On the elastic constant C11, transverse speed of sound and minimum optical phonon frequency of crystals that contain aluminium

The table below lists the elastic constant C11, transverse speed of sound and minimum optical phonon frequency of 13 crystals that contain aluminium. All values were calculated with PET-OMat-S using UPET 0.3.1.

```
crystal	C11 (GPa)	transverse speed of sound (km/s)	min. optical phonon at Γ (cm⁻¹)
AlFe3O6 (R3)	346	4.454	180.46
Al2RuBiO6 (R3)	308	3.233	126.77
AlRh2Ir (P4/mmm)	412	3.085	114.37
AlGa4P5 (I-4)	133	3.671	112.20
Sc3AlCu2 (P4/mmm)	115	3.002	95.78
TaAlCoPt (P4mm)	338	2.715	93.73
Al4CoNiPt2 (P4/mmm)	238	2.550	89.82
AlGa4As5 (I-4)	106	2.869	85.45
La2AlGaO6 (P4/mmm)	312	4.026	65.61
Al2Ni2Cu3 (R3m)	201	2.686	58.93
AlCoAg2 (P3m1)	153	2.083	54.32
Zr8Al4CN3 (P-3m1)	232	3.865	44.53
Al5GaN6 (P-6m2)	343	5.273	-143.08
```

The elastic constant C11 and the minimum optical phonon frequency do not appear to be related in any clear way for the crystals listed here. Although AlFe3O6 and Al5GaN6 hardly differ in the elastic constant C11, at 346 GPa and 343 GPa, a clear difference is seen in the minimum optical phonon frequency, at 180.46 cm⁻¹ and −143.08 cm⁻¹. A mean minimum optical phonon frequency of 30.04 cm⁻¹ is obtained for the 4 crystals that contain gallium, as compared with 95.41 cm⁻¹ for the others. Of all entries, the minimum optical phonon frequency of AlFe3O6 is the highest, with 180.46 cm⁻¹. The minimum optical phonon frequency of Al5GaN6 is the lowest, with −143.08 cm⁻¹.

By the convention adopted for the table, imaginary phonon frequencies are reported as negative numbers. A structure for which such a frequency is found is not stable in the form in which it was computed. It should be kept in mind that these calculations say nothing about whether all of the crystals can be made. Some of them exist only on paper.